This table collects the surface energy and density of states near the Fermi level of 19 films with (010) faces that contain silicon. Each value was calculated in VASP with PBEsol.

\begin{tabular}{lrrrr}
\hline
crystal & crystal structure & film & surface energy (J/m²) & DOS within 0.2 eV of the Fermi level (states/eV per atom) \\
\hline
HfTiSi2(010) & Pmc2\_1 & 5.1 Å & 2.587 & 1.06 \\
ZrTiNiSi3(010) & Amm2 & 5.6 Å & 2.055 & 1.04 \\
Ti2AlSi3(010) & Amm2 & 5.4 Å & 2.381 & 1.01 \\
HfCoNiSi2(010) & C2/m & 7.4 Å & 2.660 & 1.00 \\
ZrIr2MoSi2(010) & Pmc2\_1 & 7.2 Å & 2.766 & 0.88 \\
NbIrSi(010) & Pnma & 7.6 Å & 3.144 & 0.79 \\
ZrSi(010) & Cmcm & 14.8 Å & 2.242 & 0.71 \\
CoNi3Si2(010) & P2\_1/m & 7.3 Å & 2.483 & 0.70 \\
ZrWSi2(010) & Pmc2\_1 & 10.0 Å & 2.183 & 0.69 \\
W3MoSi8(010) & Cmmm & 7.8 Å & 2.723 & 0.66 \\
Ba2Si3Ge(010) & Imm2 & 9.4 Å & 0.776 & 0.40 \\
HfSi(010) & Pnma & 5.6 Å & 2.087 & 0.39 \\
PdPtSi2(010) & P2\_1/m & 5.3 Å & 1.661 & 0.39 \\
HfPtSi2(010) & Pmn2\_1 & 22.8 Å & 2.024 & 0.36 \\
NiPdSi(010) & Amm2 & 11.2 Å & 1.780 & 0.35 \\
Ni2Pd4Si3(010) & Amm2 & 21.2 Å & 2.131 & 0.26 \\
NiPt5Si3(010) & Amm2 & 22.5 Å & 1.708 & 0.24 \\
Si7C(010) & Cm & 5.4 Å & 1.241 & 0.21 \\
Si2GeC(010) & Cm & 5.2 Å & 1.017 & 0.21 \\
\hline
\end{tabular}

The density of states near the Fermi level of ZrTiNiSi3(010) is 1.04 states/eV per atom and that of HfPtSi2(010) is 0.36 states/eV per atom, a clear difference, even though their surface energy is nearly equal at 2.055 J/m² and 2.024 J/m². The surface energy and the density of states near the Fermi level tend to rise together: where the surface energy is higher, the density of states near the Fermi level is mostly higher too. The trend does not hold for W3MoSi8(010) and ZrTiNiSi3(010). Although the surface energy of W3MoSi8(010) is higher, at 2.723 J/m² compared with 2.055 J/m², its density of states near the Fermi level is lower: 0.66 states/eV per atom against 1.04 states/eV per atom. A further exception is Ni2Pd4Si3(010) against Ba2Si3Ge(010): its surface energy is higher (2.131 J/m² against 0.776 J/m²), yet its density of states near the Fermi level is lower (0.26 states/eV per atom against 0.40 states/eV per atom).